Elastic constant C13 and Young's modulus for a set of crystals of space group P-3m1

For 9 crystals of space group P-3m1, the elastic constant C13 and Young's modulus were calculated with SevenNet-0+D3(BJ), using SevenNet 0.13.0. The values are collected below.

<table>
<tr><th>crystal</th><th>C13 (GPa)</th><th>Young's modulus (GPa)</th></tr>
<tr><td>In2TeSe</td><td>15.2</td><td>19.8</td></tr>
<tr><td>K3NaTe2O8</td><td>13.2</td><td>33.7</td></tr>
<tr><td>K3NaSe2O8</td><td>14.8</td><td>47.1</td></tr>
<tr><td>MgB2F8</td><td>18.0</td><td>48.0</td></tr>
<tr><td>K3NaS2O8</td><td>15.3</td><td>52.8</td></tr>
<tr><td>AlInCu2O4</td><td>110.8</td><td>102.8</td></tr>
<tr><td>ScIn3O6</td><td>101.5</td><td>129.4</td></tr>
<tr><td>LaYAl2O6</td><td>145.9</td><td>143.5</td></tr>
<tr><td>LuGa2InO6</td><td>131.4</td><td>180.5</td></tr>
</table>

Crystals with a higher elastic constant C13 mostly have a higher Young's modulus as well, though not in every case. Compare In2TeSe and K3NaTe2O8: the elastic constant C13 is 15.2 GPa for In2TeSe and 13.2 GPa for K3NaTe2O8, while the Young's modulus is 19.8 GPa and 33.7 GPa. So here the higher elastic constant C13 goes with the lower Young's modulus. The elastic constant C13 ranges from 13.2 GPa for K3NaTe2O8 up to 145.9 GPa for LaYAl2O6. Taking only the 3 crystals that contain potassium, the mean elastic constant C13 comes to 14.4 GPa, against 87.1 GPa for the remaining ones. Some of these crystals exist only on paper. Calculations like these do not show which of them can be made.